This table collects the calculated maximum zone-centre phonon frequency without LO shift and elastic constant C11 of 8 crystals of space group R3m. UPET serves for all calculations, which use PET-MAD-S 1.6.

```
crystal     max. phonon at Γ, no LO shift (cm⁻¹)  C11 (GPa)
NaYTeSe                                      206       75.4
TiSn3TeS7                                    330       75.6
AlCuTe2                                      373       88.6
MgRuP2                                       437      114.8
Ge4Sn2Pb3C                                   538       85.1
Al5As2P2N                                    713      124.9
TiWBC                                        726      463.2
MgGeN2                                       854      273.8
```

The maximum zone-centre phonon frequency without LO shift and the elastic constant C11 follow a common trend: where the maximum zone-centre phonon frequency without LO shift is higher, the elastic constant C11 is usually higher too. Compared with AlCuTe2, Ge4Sn2Pb3C has a higher maximum zone-centre phonon frequency without LO shift (538 cm⁻¹ against 373 cm⁻¹), yet a lower elastic constant C11 (85.1 GPa against 88.6 GPa), contrary to the trend. We split the table into the 3 crystals that contain tellurium and the others. Their mean elastic constant C11 is 79.9 GPa and 212.4 GPa, respectively. The table spans elastic constant C11 values between 75.4 GPa, for NaYTeSe, and 463.2 GPa, for TiWBC.